## Crystals that contain germanium: formation energy, volume per atom and density

Using UPET with PET-OMAD-S, we computed the formation energy, volume per atom and density of 12 crystals that contain germanium. The table gives the values. The column for mean atomic mass came from the formula alone, not from the calculations.

```
crystal        structure  mean atomic mass (u)  formation energy (eV/atom)  volume per atom (Å³)  density (g/cm³)
MgAl4GeN6             Cm                    24                     -1.2000                 10.91             3.67
ZrTi2TaSi4Ge4       C222                    64                     -0.5496                 15.36             6.94
LiGe2N3           Cmc2_1                    32                     -0.4698                 11.07             4.86
Ta2NbGe6            C222                    99                     -0.3659                 15.83            10.38
CdCuAgGeTe4          I-4                   108                     -0.1093                 29.69             6.06
Si5Ge               C2/m                    36                      0.0051                 20.41             2.89
MgGeSbP              R3m                    62                      0.0856                 26.27             3.94
SiGeSn2               Pm                    85                      0.0942                 27.58             5.09
Si2GeC            Pmn2_1                    35                      0.1249                 14.68             3.98
Si2Ge2C               Cm                    43                      0.2770                 16.54             4.29
TaGe2Sn             P3m1                   111                      0.6002                 26.36             7.01
GeSnPb3C3            R3m                   106                      1.1092                 20.38             8.64
```

At the top of the range for density was Ta2NbGe6 with 10.38 g/cm³. At the bottom was Si5Ge with 2.89 g/cm³. In most cases, the crystals with the higher density also showed the higher mean atomic mass.

Comparing LiGe2N3 with MgGeSbP gave an exception. LiGe2N3 had a higher density, 4.86 g/cm³ against 3.94 g/cm³, and still a mean atomic mass that was lower, 32 u against 62 u. The volume per atom of MgGeSbP was 26.27 Å³, against 11.07 Å³ for LiGe2N3. This extra room outweighed the heavier atoms and made MgGeSbP the less dense crystal. Likewise, Ta2NbGe6 had a higher density than CdCuAgGeTe4, 10.38 g/cm³ as opposed to 6.06 g/cm³, while the mean atomic mass of Ta2NbGe6 was lower than that of CdCuAgGeTe4, 99 u as opposed to 108 u. CdCuAgGeTe4 came out less dense than Ta2NbGe6 despite its heavier atoms. The reason was its larger volume per atom, 29.69 Å³ compared with 15.83 Å³.